The table below lists the surface energy and density of states near the Fermi level of 14 films that contain tungsten, all calculated with r2SCAN in VASP.

\begin{tabular}{lrrrr}
\hline
crystal & crystal structure & film & surface energy (J/m²) & DOS within 0.2 eV of the Fermi level (states/eV per atom) \\
\hline
VWN2(100) & Imm2 & 8.4 Å & 2.8 & 0.37 \\
WGe2(101) & I4/mmm & 12.3 Å & 1.5 & 0.38 \\
WMoN(100) & I-4m2 & 8.5 Å & 2.0 & 0.44 \\
Ti2NbWO8(001) & Immm & 3.4 Å & 1.1 & 0.51 \\
WMoC(100) & Pca2\_1 & 12.1 Å & 3.1 & 0.55 \\
TaWN2(100) & Imm2 & 5.8 Å & 2.6 & 0.59 \\
V3Al2WC2(11-20) & P3m1 & 5.8 Å & 2.9 & 0.67 \\
TaW(010) & Cmme & 9.2 Å & 2.9 & 0.73 \\
TiWSi2(100) & Pmn2\_1 & 4.0 Å & 2.0 & 0.81 \\
RuWN(100) & P4/nmm & 5.6 Å & 2.4 & 0.87 \\
WMo2(110) & I4/mmm & 4.4 Å & 3.0 & 0.87 \\
W5Mo(010) & Cmmm & 4.5 Å & 3.3 & 0.95 \\
NbW2(10-10) & CdI2 type & 3.9 Å & 3.4 & 1.03 \\
TaWMo(100) & Fmm2 & 6.4 Å & 3.8 & 1.26 \\
\hline
\end{tabular}

In most cases, the crystal with the higher density of states near the Fermi level also has the higher surface energy. The tendency does not hold for RuWN(100) and WMoC(100). The density of states near the Fermi level of RuWN(100) is higher, 0.87 states/eV per atom against 0.55 states/eV per atom, but its surface energy, 2.4 J/m², is lower than that of WMoC(100), 3.1 J/m². The density of states near the Fermi level ranges from 0.37 states/eV per atom for VWN2(100) to 1.26 states/eV per atom for TaWMo(100).